Table of lattice parameter b and mean nearest-neighbour distance for crystals of space group P2_1/c that contain sulfur

Below are lattice parameter b and mean nearest-neighbour distance for 7 crystals of space group P2_1/c that contain sulfur. Every value comes from SevenNet-l3i5 calculations done in SevenNet 0.13.0.

```
crystal  b (Å)  mean nearest-neighbour distance (Å)
Na2ZnS2   7.09                                2.515
OsAsS     5.95                                2.368
FeSbS     5.91                                2.330
Li2SO4    5.03                                1.625
FeAsS     5.68                                2.255
OsSbS     6.22                                2.449
RuAsS     5.93                                2.355
```

Looking down the mean nearest-neighbour distance column, the values run from 1.625 Å for Li2SO4 to 2.515 Å for Na2ZnS2. Without a single exception, ranking by mean nearest-neighbour distance gives the same order as ranking by lattice parameter b.